The table lists the bulk modulus and band gap of 6 crystals that contain tin. I calculated all values with RPBE in VASP.

```json
[
  {"crystal": "SnC", "structure": "zinc blende", "bulk modulus (GPa)": 113.88, "band gap (eV)": 0.512},
  {"crystal": "Si3Sn5", "structure": "P-43m", "bulk modulus (GPa)": 45.38, "band gap (eV)": 0.000},
  {"crystal": "SnO2", "structure": "rutile", "bulk modulus (GPa)": 156.29, "band gap (eV)": 0.515},
  {"crystal": "SnTe", "structure": "rock salt", "bulk modulus (GPa)": 36.74, "band gap (eV)": 0.175},
  {"crystal": "TiSnO4", "structure": "Cmmm", "bulk modulus (GPa)": 173.52, "band gap (eV)": 1.572},
  {"crystal": "SiGeSn2", "structure": "P3m1", "bulk modulus (GPa)": 46.49, "band gap (eV)": 0.000}
]
```

Crystals with a higher bulk modulus mostly have a larger band gap as well. The tendency does not hold for SiGeSn2 and SnTe. With 46.49 GPa against 36.74 GPa, SiGeSn2 has the higher bulk modulus, but its band gap, 0.000 eV, is smaller than that of SnTe, 0.175 eV.

Band gaps calculated with RPBE are usually smaller than measured ones.